The following table contains calculated values of the Poisson's ratio, minimum optical phonon frequency and shear modulus for 8 crystals that contain scandium. The calculations were carried out in the unnamed plane-wave code with PBE+D3(BJ).

```
crystal    structure  Poisson's ratio  min. optical phonon at Γ (cm⁻¹)  shear modulus (GPa)
Sc2H3Br3         R32            0.210                           101.52                   37
ScInSiS         P3m1            0.316                            80.90                   23
ScInGeS         P3m1            0.325                            79.20                   21
ScInCS          P3m1            0.347                            76.96                   21
Sc2Br3Cl3         R3            0.259                            62.13                    9
Sc2Br3F3          R3            0.336                            57.60                    8
ScSbTe2S         R3m            0.243                            57.42                   22
Sc2I3Br3          R3            0.231                            47.27                    9
```

Sc2H3Br3 is found to have the highest minimum optical phonon frequency in the table (101.52 cm⁻¹), while Sc2I3Br3 has the lowest (47.27 cm⁻¹). As a rule, the crystals with the higher minimum optical phonon frequency are also those with the higher shear modulus.

An exception is found in Sc2Br3Cl3 and ScSbTe2S: Sc2Br3Cl3 has the higher minimum optical phonon frequency of the two (62.13 cm⁻¹ against 57.42 cm⁻¹), yet its shear modulus is lower than that of ScSbTe2S (9 GPa against 22 GPa). Along ScInCS 76.96 cm⁻¹, ScInSiS 80.90 cm⁻¹, ScInGeS 79.20 cm⁻¹, where only one element moves down its group, the minimum optical phonon frequency does not follow a single direction. A similar minimum optical phonon frequency does not imply a similar shear modulus: Sc2Br3F3 and ScSbTe2S, at 57.60 cm⁻¹ and 57.42 cm⁻¹, have a shear modulus of 8 GPa and 22 GPa respectively.